We ran PBEsol in VASP 6.6.1 on 15 crystals that contain yttrium. What came out is the Debye temperature and mean nearest-neighbour distance you see in the table.

```
crystal	structure	elastic Debye temperature (K)	mean nearest-neighbour distance (Å)
Y4In3Cu	Im-3m	253	3.17
Y3InAg2	P-3m1	224	3.07
YAuSn	half-Heusler	252	2.87
YPd3	Cu3Au type	322	2.87
YCu2Sn	Heusler	285	2.83
YVAl6	I4mm	576	2.75
YNi2	cubic Laves	355	2.64
Y3InC	Pm-3m	397	2.63
YAg3B	Pm-3m	264	2.39
RbYF4	R-3m	331	2.31
YSc3InN5	Imm2	691	2.25
YScAlN3	P2/m	735	2.18
YGa2InN4	P2/m	408	2.16
Y2InCu3O6	C2/m	336	1.92
LuYV2O8	I-4	476	1.83
```

For the Debye temperature, the two ends are YScAlN3 at 735 K and Y3InAg2 at 224 K. The Debye temperature and the mean nearest-neighbour distance mostly pull in opposite directions. The crystals with the higher Debye temperature tend to have the smaller mean nearest-neighbour distance. Here's an exception. The Debye temperature of YVAl6, 576 K, is higher than the 336 K of Y2InCu3O6. Even so, the mean nearest-neighbour distance of YVAl6 is larger: 2.75 Å, where Y2InCu3O6 has 1.92 Å. One more case is YScAlN3 against LuYV2O8. The Debye temperature goes 735 K for YScAlN3 and 476 K for LuYV2O8. The mean nearest-neighbour distance goes 2.18 Å for YScAlN3 and 1.83 Å for LuYV2O8. So YScAlN3 has the higher Debye temperature, but its mean nearest-neighbour distance is larger. Split the table. The 3 crystals that contain nitrogen have a mean Debye temperature of 611 K. The others have 339 K.